This table holds maximum gap near the Fermi level and defect formation energy of 11 point defects in crystals that contain antimony, each computed with r2SCAN using VASP.

| crystal | crystal structure | defect | max. gap near the Fermi level (eV) | defect formation energy (eV) |
|---|---|---|---|---|
| BiSbO4 | Cmmm | O vacancy (2-fold site), cell of 23 atoms | 1.869 | 2.78 |
| Al6Sb3AsP2 | Pmm2 | Al vacancy (site 1 of 6), cell of 23 atoms | 1.019 | 4.67 |
| NbSbO4 | Pna2_1 | Nb interstitial, cell of 49 atoms | 0.790 | 1.30 |
| InSbSe3 | – | Se vacancy (next to 3 Sb), sheet, cell of 34 atoms | 0.726 | 1.59 |
| Mg3Sb2 | P-3m1 | Li interstitial, cell of 46 atoms | 0.506 | 0.13 |
| Al2GaSb2As | Imm2 | Ga-on-Sb antisite, cell of 30 atoms | 0.467 | 2.08 |
| ZrHf2Ni4Sb4 | I-42m | Sb-on-Hf antisite, cell of 33 atoms | 0.422 | 3.40 |
| Ga4Sb2AsP | Pm | P interstitial, cell of 33 atoms | 0.364 | 2.14 |
| Sb4Te3Se3 | C2/m | Se-on-Te antisite (6-fold site), cell of 30 atoms | 0.278 | -0.32 |
| Al4Sb3As | I-42m | Sb-on-Al antisite, cell of 32 atoms | 0.216 | 2.14 |
| Al3Ga4Sb7 | R3m | Sb-on-Ga antisite (site 4 of 4), cell of 42 atoms | 0.203 | 2.10 |

Knowing the defect formation energy of a crystal here says little about its maximum gap near the Fermi level. The O vacancy in BiSbO4 has the largest maximum gap near the Fermi level (1.869 eV), the Sb-on-Ga antisite in Al3Ga4Sb7 the smallest (0.203 eV).

Defects are neutral, and their energies are for atoms exchanged with the pure elements.